**Table of density and volume per atom for crystals of space group F-43m**

The table lists the density and volume per atom of 7 crystals of space group F-43m, calculated with PET-MAD-S 1.6 in UPET 0.3.1.

| crystal | density (g/cm³) | volume per atom (Å³) |
|---|---|---|
| Ta4GaTe4Se4 | 8.091 | 25.6 |
| InBSeF4 | 4.955 | 13.4 |
| HfTiIr4 | 16.950 | 16.2 |
| InBSF4 | 4.389 | 12.6 |
| CsRbSCl6 | 2.958 | 28.9 |
| InBTeF4 | 5.112 | 15.3 |
| CaHfMoO6 | 5.551 | 13.6 |

In this table, density and volume per atom show no clear relation. To obtain the density in g/cm³, take the mean atomic mass in u, divide by the volume per atom in Å³ and multiply by 1.6605.